### Calculated maximum zone-centre phonon frequency without LO shift, c-axis Drude plasma energy and minimum optical phonon frequency of crystals of three elements

Below are 6 crystals of three elements with their maximum zone-centre phonon frequency without LO shift, c-axis Drude plasma energy and minimum optical phonon frequency, as calculated using the unnamed code with r2SCAN.

| crystal | max. phonon at Γ, no LO shift (cm⁻¹) | c-axis Drude plasma energy (eV) | min. optical phonon at Γ (cm⁻¹) |
|---|---|---|---|
| TaAl4W (P4/mmm) | 356.5 | 3.24 | 109 |
| Pd2SiGe (P4/mmm) | 323.1 | 6.79 | -33 |
| AlCuIr2 (P3m1) | 346.1 | 3.72 | 88 |
| Ta2PtW (P4/mmm) | 189.0 | 5.03 | 43 |
| VRuN2 (P-6m2) | 615.2 | 5.45 | -190 |
| Ti2CO (R-3m) | 687.9 | 3.31 | 236 |

At the top of the c-axis Drude plasma energy range sits Pd2SiGe with 6.79 eV. At the bottom is TaAl4W with 3.24 eV. By and large, c-axis Drude plasma energy decreases as minimum optical phonon frequency increases across these crystals. Against the tendency, Pd2SiGe shows a higher minimum optical phonon frequency than VRuN2 (-33 cm⁻¹ vs. -190 cm⁻¹), while its c-axis Drude plasma energy is higher (6.79 eV vs. 5.45 eV).

Reading the table: phonon frequencies listed as negative are imaginary frequencies. Where one appears, the structure is not stable in this form.